**Table of electron affinity and ionisation energy for films with (0001) faces**

Listed below are the electron affinity and ionisation energy of 7 films with (0001) faces, each computed at the PBEsol level with GPAW 26.7.0.

| crystal | crystal structure | film | electron affinity (eV) | ionisation energy (eV) |
|---|---|---|---|---|
| Al3Ga10C2(0001) | – | 12 Å, Al at the surface | 3.4 | 3.55 |
| SiGe(0001) | P-6m2 | 12.9 Å, H-capped | 3.7 | 4.35 |
| SiSn(0001) | P6_3/mmc | 6.9 Å, H-capped | 4.0 | 4.67 |
| Ge(0001) | P6_3/mmc | 20.0 Å, H-capped | 4.2 | 4.23 |
| Si15As2N18(0001) | – | 7 Å, As at the surface | 4.2 | 5.35 |
| KMo3Te3(0001) | P6_3/m | 4.6 Å | 4.5 | 4.54 |
| SnO2(0001) | P3_121 | 6.3 Å | 6.4 | 7.78 |

Of the crystals in the table, SnO2(0001) had the highest ionisation energy (7.78 eV) and Al3Ga10C2(0001) the lowest ionisation energy (3.55 eV). In most cases, a higher ionisation energy was accompanied by a larger electron affinity. The trend was broken by SiSn(0001) and Ge(0001): although the ionisation energy was higher for SiSn(0001) (4.67 eV) than for Ge(0001) (4.23 eV), the electron affinity of SiSn(0001) was smaller, at 4.0 eV against 4.2 eV.